Calculations with GPAW 26.7.0 at the PBE+D3(BJ) level have now been completed for 11 crystals of space group Pm that contain selenium, and the table gives their lattice parameter b and mean nearest-neighbour distance. The mean atomic mass is not a calculated result but follows from the formula.

```
crystal       mean atomic mass (u)  b (Å)  mean nearest-neighbour distance (Å)
ReWSe2S2                        99   3.15                               2.4358
WMo3Se2S6                       68   3.18                               2.4202
NbW3SeS7                        79   3.21                               2.4223
ReWSe4                         114   3.23                               2.5224
NbWSe2S2                        83   3.28                               2.4743
Nb2W2Se5S3                      87   3.30                               2.4735
W2Te3Se                        138   3.42                               2.6715
MoSnSe2S2                       73   3.43                               2.4787
NbSn3Se4S4                      74   3.63                               2.5267
NbBiSe2S2                       87   3.67                               2.5239
Bi2Sb2Te3Se3                   128   4.20                               2.9420
```

The largest lattice parameter b in the table belongs to Bi2Sb2Te3Se3, at 4.20 Å, and the smallest to ReWSe2S2, at 3.15 Å. Crystals with a larger lattice parameter b mostly have a larger mean nearest-neighbour distance as well, though not in every case. For Nb2W2Se5S3 and ReWSe4, things go the other way: Nb2W2Se5S3 leads in lattice parameter b with 3.30 Å against 3.23 Å, but its mean nearest-neighbour distance is smaller, at 2.4735 Å compared with 2.5224 Å. Averaged over the 7 crystals that contain tungsten, the lattice parameter b is 3.25 Å, compared with 3.73 Å for all others.